For 7 point defects in crystals that contain gold, the change in volume per atom and distance to the site's neighbours were calculated with PBEsol in VASP 6.6.1. The values are given below.

| crystal | crystal structure | defect | change in volume (%) | mean distance to neighbours (Å) |
|---|---|---|---|---|
| Zn3Ni3Au2 | P-4m2 | 12.5% Li | -1.036 | 2.6216 |
| Li2CdAu | Heusler | Ga-doped, cell of 32 atoms | -0.625 | 2.6662 |
| CuAuSn2 | R3 | Zn-doped, cell of 24 atoms | -0.575 | 2.7367 |
| Ti2AuPd | Pmm2 | 25% Ga | -1.057 | 2.7699 |
| Cu2AuSn | Amm2 | 6.25% Li | 0.007 | 2.7852 |
| AuPd | R-3m | 25% Ag, +0.8% biaxial strain in the (0001) plane | -0.433 | 2.8159 |
| Au5Sn | R32 | Sb-doped, cell of 24 atoms | 0.327 | 2.9523 |

Crystals with a larger distance to the site's neighbours mostly have a larger change in volume per atom as well. Against the tendency, the change in volume per atom of Ti2AuPd with 25% Ga is smaller than that of Ga-doped Li2CdAu (-1.057 % against -0.625 %), although Ti2AuPd with 25% Ga has the larger distance to the site's neighbours (2.7699 Å against 2.6662 Å).